Calculated density of states near the Fermi level, formation energy and mean nearest-neighbour distance of crystals of space group P-6m2

Listed below are the calculated density of states near the Fermi level, formation energy and mean nearest-neighbour distance of 15 crystals of space group P-6m2. The calculations were done with PBEsol in Quantum ESPRESSO. The mean atomic mass is given for reference. It depends only on the formula and was not computed.

| crystal | DOS within 0.2 eV of the Fermi level (states/eV per atom) | formation energy (eV/atom) | mean nearest-neighbour distance (Å) | mean atomic mass (u) |
|---|---|---|---|---|
| Ni2SbBr | 0.5 | −0.066 | 2.567 | 79.8 |
| Sc2CuSiN4 | 0.5 | −0.835 | 1.941 | 29.7 |
| Li5Mg | 0.5 | −0.012 | 3.069 | 9.8 |
| Ti2SiSn | 0.8 | −0.407 | 2.678 | 60.6 |
| Sc2V | 1.1 | 0.258 | 2.804 | 47.0 |
| Ga5Hg | 0.4 | 0.048 | 2.927 | 91.5 |
| Li6ZnCu | 0.4 | −0.004 | 2.710 | 21.3 |
| V2SeS | 0.9 | −0.815 | 2.384 | 53.2 |
| Ga2CuSiN4 | 0.2 | −0.279 | 1.891 | 35.9 |
| Zr2SnO3 | 0.5 | −2.210 | 2.311 | 58.2 |
| Cd3Te2Se | 0.3 | −0.249 | 2.931 | 111.9 |
| Al5Ni4Cu | 0.4 | −0.395 | 2.465 | 43.3 |
| HfNb3N4 | 0.2 | −1.483 | 2.195 | 64.2 |
| Y2Cd3Pb3 | 0.5 | −0.090 | 3.055 | 142.1 |
| Nb5CN4 | 0.3 | −1.160 | 2.209 | 53.3 |

Looking down the table, one sees that the mean nearest-neighbour distance mostly follows the formation energy: crystals with a higher formation energy usually have a larger mean nearest-neighbour distance. The trend does not hold for Ga2CuSiN4 and Zr2SnO3. Although Ga2CuSiN4 has the higher formation energy of the two (−0.279 eV/atom against −2.210 eV/atom), its mean nearest-neighbour distance is smaller than that of Zr2SnO3 (1.891 Å against 2.311 Å).